**Crystals of three elements: net spin moment per atom, formation energy and volume per atom**

The table below covers 13 crystals of three elements and gives the net spin moment per atom, formation energy and volume per atom of each. r2SCAN calculations in VASP supply every value.

```
crystal,structure,net moment per atom (μB),formation energy (eV/atom),volume per atom (Å³)
Hf3VO8,Cmmm,0.083,-3.5382,11.8
NbVO4,P2_1,0.333,-2.8570,11.1
MgVO3,Cmcm,0.200,-2.8558,13.9
NbVO4,Cmmm,0.334,-2.8248,11.0
AlFeO3,R3c,1.000,-2.4584,9.3
VSn3O8,Immm,0.083,-2.0637,11.6
InFeO3,R3c,1.000,-1.6979,11.5
MgFe3O4,Pm-3m,1.500,-1.6726,9.7
MnCdO3,I4/mcm,0.600,-1.6672,10.3
LaCrSe3,R-3c,0.000,-1.4875,23.5
K3MoI6,Fm-3m,0.300,-1.2212,45.3
Rb4MoS4,P-43m,0.222,-1.0930,33.1
Cd3Cu4O7,Imm2,0.052,-0.8748,11.6
```

LaCrSe3 shows the smallest net spin moment per atom (0.000 μB), while MgFe3O4 shows the largest (1.500 μB). Crystals with a larger net spin moment per atom mostly have a smaller volume per atom.

K3MoI6 and Cd3Cu4O7 run against this tendency: K3MoI6 has the larger net spin moment per atom (0.300 μB against 0.052 μB), yet its volume per atom is larger (45.3 Å³ against 11.6 Å³). The tendency likewise fails for Rb4MoS4 and Hf3VO8. With 0.222 μB, the net spin moment per atom of Rb4MoS4 is larger than the 0.083 μB of Hf3VO8, while the volume per atom of Rb4MoS4 is larger, at 33.1 Å³ against 11.8 Å³. The mean net spin moment per atom is 1.167 μB among the 3 crystals that contain iron and 0.221 μB among the others.